Here we list mean nearest-neighbour distance, formation energy and density for 10 crystals that contain gallium. The calculations used PET-MAD-S 1.6 and were run in UPET. The mean atomic mass is not a calculated result. It follows from the formula.

```
crystal	structure	mean nearest-neighbour distance (Å)	formation energy (eV/atom)	density (g/cm³)	mean atomic mass (u)
GaIn2BP4	P-4m2	2.307	-0.1766	4.4	54.26
GaInSb2	F-43m	2.715	-0.2140	5.6	107.02
Ga2InSb3	P3m1	2.683	-0.2173	5.5	103.26
Ga2InAsN2	Imm2	2.091	-0.2184	6.2	59.53
AlGa4Sb4As	Cm	2.584	-0.2691	5.2	86.78
AlGa3Ir4	Im-3m	2.613	-0.5871	15.2	125.63
Be2GaCuS4	I-42m	2.171	-0.9816	3.5	34.94
Cs2LiGaI6	P4/mmm	3.060	-1.2895	4.6	110.39
Sc2GaN3	P-6m2	2.087	-1.4892	4.4	33.61
Sc4Al2GaN7	I4mm	2.052	-1.6422	4.6	28.68
```

The table shows a trend. Where the mean nearest-neighbour distance is larger, the mean atomic mass is mostly higher. The trend does not hold for GaInSb2 and AlGa3Ir4. Mean nearest-neighbour distance: 2.715 Å for GaInSb2, 2.613 Å for AlGa3Ir4. Mean atomic mass: 107.02 u for GaInSb2, 125.63 u for AlGa3Ir4. So GaInSb2 has the larger mean nearest-neighbour distance, but its mean atomic mass is lower. Cs2LiGaI6 has the largest mean nearest-neighbour distance in the table, 3.060 Å. Sc4Al2GaN7 has the smallest mean nearest-neighbour distance, 2.052 Å.

Not all of these crystals may be possible to make. Calculations of this kind do not show this. Some exist only on paper.